## The maximum zone-centre phonon frequency without LO shift, formation energy and minimum optical phonon frequency of crystals of space group R3m from calculation

For 8 crystals of space group R3m, the maximum zone-centre phonon frequency without LO shift, formation energy and minimum optical phonon frequency given below were calculated with PET-MAD-S 1.6+D3(BJ) in UPET 0.3.1.

```
crystal      max. phonon at Γ, no LO shift (cm⁻¹)  formation energy (eV/atom)  min. optical phonon at Γ (cm⁻¹)
YSc2AlN4                                    711.6                      -1.945                           130.83
GaS                                         364.7                      -0.847                            73.94
InS                                         303.5                      -0.764                            42.28
SnPbBiP                                     351.1                       0.092                            26.49
Al2GaIn2P5                                  461.6                      -0.503                            43.52
BiSbS3                                      283.6                      -0.411                            45.72
BaSiN2                                     1076.6                      -0.457                           118.79
AlGa3In3As7                                 374.0                      -0.402                            28.41
```

Ordered by formation energy, the crystals fall roughly into the reverse order of minimum optical phonon frequency. The trend does not hold for BiSbS3 relative to InS. The formation energy is higher for BiSbS3 (-0.411 eV/atom) than for InS (-0.764 eV/atom), while the minimum optical phonon frequency is higher for BiSbS3 (45.72 cm⁻¹) than for InS (42.28 cm⁻¹).

The calculations leave open whether each of these crystals can be made, and several exist only as theoretical structures.